Below are 14 crystals that contain phosphorus. For each one, the table gives density of states near the Fermi level and degree of spin polarisation near the Fermi level. The values come from PBE calculations in CP2K. Before these calculations, the structures had been relaxed with PBEsol.

```
crystal	structure	DOS within 0.2 eV of the Fermi level (states/eV per atom)	degree of spin polarisation (%)
MnCrAsP	P3m1	0.7	5.1
MnSnPN	P3m1	0.5	21.6
CrGaP	P-62m	0.7	1.2
BaNbMnP2	I-4m2	0.5	18.0
CrNiP	P-62m	0.8	24.2
SrCo2P2	I4/mmm	0.7	34.2
MnCoP	P-62m	0.5	43.8
MnCrBiP	P3m1	0.6	23.4
FeNiP4	P2/m	0.2	22.2
MnRhB2P2	Pm	0.3	27.4
LaCrPO	P4/nmm	0.3	24.6
MnNiP	P-62m	0.6	55.5
MnCoB2P2	Pm	0.5	2.5
CaMnFeP2	I-4m2	0.7	47.3
```

Density of states near the Fermi level does not tell us much about degree of spin polarisation near the Fermi level here. There is no clear pattern. For the 5 crystals that contain chromium, the mean degree of spin polarisation near the Fermi level comes to 15.7 %. For all other crystals, it comes to 30.3 %.